Crystals that contain gallium: band gaps

We calculated the band gaps of 8 crystals that contain gallium with rMGGAC, using VASP. The results are collected in the table. We did not relax the structures again. They had been relaxed earlier with r2SCAN. Unlike the other columns, the mean atomic mass followed directly from the formula.

| crystal | structure | band gap (eV) | mean atomic mass (u) |
|---|---|---|---|
| GaAs | wurtzite | 2.01 | 72.3 |
| GaInP2 | P-4m2 | 2.08 | 61.6 |
| Ga4SbAsP2 | I-42m | 1.55 | 67.2 |
| GaCuHg2S4 | I-4 | 0.47 | 82.8 |
| GaAlN2 | I-42d | 3.87 | 31.2 |
| GaSb | wurtzite | 1.16 | 95.7 |
| GaP | zinc blende | 2.18 | 50.3 |
| GaAlP2 | I-42d | 2.29 | 39.7 |

The mean atomic mass and the band gap mostly moved in opposite directions: where the mean atomic mass was higher, the band gap was usually smaller. An exception to this was found in GaAs compared with Ga4SbAsP2: 72.3 u against 67.2 u for the mean atomic mass, which is higher for GaAs, but 2.01 eV against 1.55 eV for the band gap, which is larger for GaAs.